Table of density of states near the Fermi level, mean nearest-neighbour distance, work function and surface energy for films that contain aluminium

The density of states near the Fermi level, mean nearest-neighbour distance, work function and surface energy in this table rest on calculations with PBEsol in VASP 6.6.1 and cover 11 films that contain aluminium.

```
crystal,crystal structure,film,DOS within 0.2 eV of the Fermi level (states/eV per atom),mean nearest-neighbour distance (Å),work function (eV),surface energy (J/m²)
AlSb(100),I-4m2,5.4 Å,0.328,2.88,4.267,0.37
TiAl2(001),Cmcm,5.6 Å,0.778,2.71,4.211,1.86
AlAg(11-20),WC type,7.3 Å,0.305,2.68,4.276,1.03
Al3Rh(110),P4/mmm,8.0 Å,0.532,2.60,4.614,1.66
AlGaAu(110),P4mm,12.9 Å,0.325,2.58,4.658,0.82
ZrAlNi(10-10),P-62m,11.8 Å,0.691,2.53,3.754,2.32
NbAlRu2(110),Heusler,4.3 Å,0.770,2.51,4.631,2.67
Al5CoNi4(110),P4/mmm,4.0 Å,0.849,2.46,4.806,2.01
Al3NiCu(11-20),P3m1,4.1 Å,0.481,2.42,4.690,1.58
Al4Ni3(001),C2/m,13.6 Å,0.530,2.38,4.458,1.62
AlCo(11-20),WC type,8.1 Å,0.834,2.37,4.192,2.21
```

The density of states near the Fermi level ranges from 0.305 states/eV per atom for AlAg(11-20) to 0.849 states/eV per atom for Al5CoNi4(110). The surface energy and the density of states near the Fermi level mostly rise together: a higher surface energy usually comes with a higher density of states near the Fermi level. Compared with Al5CoNi4(110), NbAlRu2(110) has a higher surface energy (2.67 J/m² against 2.01 J/m²) and still a density of states near the Fermi level that is lower (0.770 states/eV per atom against 0.849 states/eV per atom).